Calculations with PBEsol in VASP provided the density, mean nearest-neighbour distance and formation energy of 10 crystals that contain lead, which are listed in the table below. Unlike the other columns, the mean atomic mass is obtained from the formula rather than from the calculations.

| crystal | structure | density (g/cm³) | mean nearest-neighbour distance (Å) | mean atomic mass (u) | formation energy (eV/atom) |
|---|---|---|---|---|---|
| RuPb2 | rutile | 11.17 | 2.6589 | 172 | 0.31 |
| Si3Ge5Pb2 | Imm2 | 5.79 | 2.4619 | 86 | 0.17 |
| ZnPb3 | P6_3/mmc | 10.65 | 3.2913 | 172 | 0.14 |
| PbBiP12 | P-1 | 5.06 | 2.3448 | 56 | 0.14 |
| Cd3Pt3Pb2 | Pmm2 | 13.70 | 2.8184 | 167 | -0.05 |
| InPbBiTe4 | I-4m2 | 7.21 | 3.0047 | 149 | -0.13 |
| LiPb | Fd-3m | 7.23 | 3.1731 | 107 | -0.17 |
| Sn2Pb3Se5 | R-3m | 7.55 | 3.0121 | 125 | -0.50 |
| WGe2PbO8 | Cmm2 | 8.00 | 1.9448 | 55 | -1.59 |
| SrTi2PbO6 | P4mm | 6.68 | 2.0381 | 49 | -2.85 |

With 13.70 g/cm³, the density of Cd3Pt3Pb2 is the highest in the table. That of PbBiP12, 5.06 g/cm³, is the lowest. Crystals with a higher density tend to have a higher mean atomic mass as well.

The comparison of WGe2PbO8 with InPbBiTe4 departs from the trend: the density is 8.00 g/cm³ for WGe2PbO8 and 7.21 g/cm³ for InPbBiTe4, but the mean atomic mass is 55 u and 149 u, so WGe2PbO8 has the lower value. InPbBiTe4 is less dense than WGe2PbO8 even though its atoms are heavier. The reason is that they occupy more room, 34.2 Å³ per atom against 11.5 Å³ for WGe2PbO8. Whether each of these crystals can actually be made is not established by such calculations. Some are known only on paper.